**Calculated minimum optical phonon frequency, mean nearest-neighbour distance and maximum zone-centre phonon frequency without LO shift of crystals of space group P4/mmm**

Calculated values of minimum optical phonon frequency, mean nearest-neighbour distance and maximum zone-centre phonon frequency without LO shift are given for 16 crystals of space group P4/mmm. All calculations were carried out in the unnamed code at the PBE level.

\begin{tabular}{lrrr}
\hline
crystal & min. optical phonon at Γ (cm⁻¹) & mean nearest-neighbour distance (Å) & max. phonon at Γ, no LO shift (cm⁻¹) \\
\hline
TiAlCo2 & 183 & 2.53 & 385.3 \\
TaMoC2 & 138 & 2.21 & 590.7 \\
TiAlRh2 & 106 & 2.65 & 300.4 \\
Al5Ni2Cu3 & 78 & 2.54 & 354.6 \\
Mn2HgSi & 77 & 2.56 & 339.5 \\
LaPd2As2 & 76 & 2.72 & 195.8 \\
BaPd2As2 & 74 & 2.76 & 206.6 \\
BaZn4Si3 & 64 & 2.65 & 342.6 \\
SrGe2PbO6 & 47 & 2.09 & 634.6 \\
KLaNb2O6 & 43 & 2.18 & 656.0 \\
GaInTe2 & 35 & 3.05 & 114.5 \\
Sr6CSN2 & -159 & 2.71 & 443.1 \\
Hf3NbO8 & -222 & 2.19 & 664.3 \\
ZrTi2Pb3O9 & -232 & 2.15 & 704.2 \\
Ca2ZrTiO6 & -254 & 2.14 & 830.6 \\
KScTi2O6 & -264 & 2.07 & 808.8 \\
\hline
\end{tabular}

Of the crystals listed, Ca2ZrTiO6 has the highest maximum zone-centre phonon frequency without LO shift, 830.6 cm⁻¹, and GaInTe2 has the lowest maximum zone-centre phonon frequency without LO shift, 114.5 cm⁻¹. When the crystals are compared in pairs, the one with the larger mean nearest-neighbour distance usually has the lower maximum zone-centre phonon frequency without LO shift. Compare Sr6CSN2 and Mn2HgSi: the mean nearest-neighbour distance is larger for Sr6CSN2 (2.71 Å against 2.56 Å), whereas the maximum zone-centre phonon frequency without LO shift of Sr6CSN2 is higher (443.1 cm⁻¹ against 339.5 cm⁻¹). This does not follow the tendency. The 6 crystals that contain oxygen have a mean maximum zone-centre phonon frequency without LO shift of 716.4 cm⁻¹, against 327.3 cm⁻¹ for the rest.

The phonon frequencies are tabulated with imaginary values given as negative numbers. Any negative value therefore means that the structure is not stable in this form.